## Results for crystals of space group R-3c: lattice parameter a, heat capacity at 300 K and elastic constant C33

The table lists the calculated lattice parameter a, heat capacity at 300 K and elastic constant C33 of 7 crystals of space group R-3c. All values were obtained with PET-OMAD-S in UPET 0.3.1.

```
crystal  a (Å)  isobaric heat capacity at 300 K (J/(K·mol of atoms))  C33 (GPa)
Al2O3    4.776                                                 16.29     443.17
AlBO3    4.478                                                 14.49     295.26
Al2S3    6.029                                                 21.64     174.49
Ga2S3    6.134                                                 23.07     147.31
In2S3    6.572                                                 23.36     107.84
CdCO3    4.959                                                 16.45      98.82
AlH3     4.340                                                 10.30      82.92
```

Of the crystals listed, In2S3 has the highest heat capacity at 300 K (23.36 J/(K·mol of atoms)) and AlH3 the lowest heat capacity at 300 K (10.30 J/(K·mol of atoms)). The ranking by lattice parameter a and the ranking by heat capacity at 300 K coincide exactly for all crystals in the table. A monotonic increase of the heat capacity at 300 K is found down the group in the series Al2S3 21.64 J/(K·mol of atoms), Ga2S3 23.07 J/(K·mol of atoms), In2S3 23.36 J/(K·mol of atoms).